# Band gaps for a set of crystals that contain gallium

Calculations with PBE in Quantum ESPRESSO were carried out for 8 crystals that contain gallium, and the resulting band gaps are collected in the table. All structures were relaxed with PBEsol before these calculations were carried out. The mean atomic mass in the table is not a result of the calculations but follows directly from the formula.

| crystal | band gap (eV) | mean atomic mass (u) |
|---|---|---|
| Ti4Ga2CN (P-3m1) | 0.000 | 44.62 |
| Y2GaN3 (P3m1) | 1.023 | 48.26 |
| GaFe3N (Pm-3m) | 0.000 | 50.25 |
| GaInN2 (Cm) | 0.475 | 53.14 |
| Cs4NbGaCl12 (R-3m) | 0.727 | 62.20 |
| Al5GaSb6 (Pmm2) | 0.953 | 77.93 |
| GaIn2As3 (Cm) | 0.000 | 87.35 |
| Ga2Tl2TeSe2S (Fmm2) | 0.290 | 108.23 |

Within this table, mean atomic mass cannot be predicted from band gap in any evident way. It should be kept in mind that PBE usually underestimates band gaps compared with measurement.